**Electron affinity, ionisation energy and band gap in a set of films that contain silicon**

The table below lists the electron affinity, ionisation energy and band gap of 9 films that contain silicon, as calculated with HSE06@PBE in GPAW. The atomic positions and cell shapes had been optimized beforehand with PBE.

```
crystal        crystal structure                   film  electron affinity (eV)  ionisation energy (eV)  band gap (eV)
HfSiO4(010)                 Cmmm                  9.8 Å                   5.098                    8.09          2.992
SnSiO4(100)                    –  9 Å, O at the surface                   5.192                    8.78          3.587
Si3Pb2C5(100)                 C2                 11.2 Å                   2.963                    4.35          1.388
SiC(110)             zinc blende       12.4 Å, H-capped                   2.911                    5.67          2.755
Si3Sn(100)                  Fmm2        8.1 Å, H-capped                   3.290                    5.04          1.747
MgSiO3(0001)                 R-3                 13.7 Å                   0.911                    6.48          5.573
SiGe5(010)                  Imm2       18.1 Å, H-capped                   3.632                    4.66          1.028
Si2Ge3Sn(100)             Pmn2_1        6.2 Å, H-capped                   2.997                    5.10          2.106
SiGe(11-20)                  R3m       13.9 Å, H-capped                   3.425                    4.82          1.393
```

The electron affinity and the ionisation energy show no evident connection across these crystals. The electron affinity is largest for SnSiO4(100), with 5.192 eV, and smallest for MgSiO3(0001), with 0.911 eV.